This table contains calculated effective electron mass, volume per atom and density for 10 crystals of three elements. Method: PBE. Program: VASP 6.6.1. Mean atomic masses are taken from the formulas, not from the calculations.

```
crystal   structure  electron mass (mₑ)  volume per atom (Å³)  mean atomic mass (u)  density (g/cm³)
Hf2GeO6          C2                 0.6                  21.2                 58.40            4.582
Si2PbN4          Cc                 0.2                  12.1                 45.63            6.260
Mg4ZnO5        Immm                 0.3                   9.7                 24.26            4.150
Zr3Ge3N8         C2                 0.8                  13.1                 43.12            5.473
Hf2GeO6        C222                 0.6                  22.2                 58.40            4.372
YGaP2          P3m1                 0.1                  26.1                 55.14            3.502
Ga2BAs3        Imm2                 0.2                  20.1                 62.50            5.168
Rb2SnF6         P-3                 0.7                  18.2                 44.85            4.085
SnPbCl4      Pmn2_1                 0.8                  28.5                 77.95            4.548
SiGeO4        P-6m2                 0.5                  19.2                 27.45            2.373
```

The largest volume per atom in the table belongs to SnPbCl4 (28.5 Å³), the smallest volume per atom to Mg4ZnO5 (9.7 Å³). Where the mean atomic mass is higher, the volume per atom is mostly larger as well. An exception is Si2PbN4: its mean atomic mass is higher than that of SiGeO4 (45.63 u against 27.45 u), but its volume per atom is smaller (12.1 Å³ against 19.2 Å³). Ga2BAs3 and YGaP2 also depart from the tendency. Ga2BAs3 has the higher mean atomic mass (62.50 u vs. 55.14 u) but the smaller volume per atom (20.1 Å³ vs. 26.1 Å³).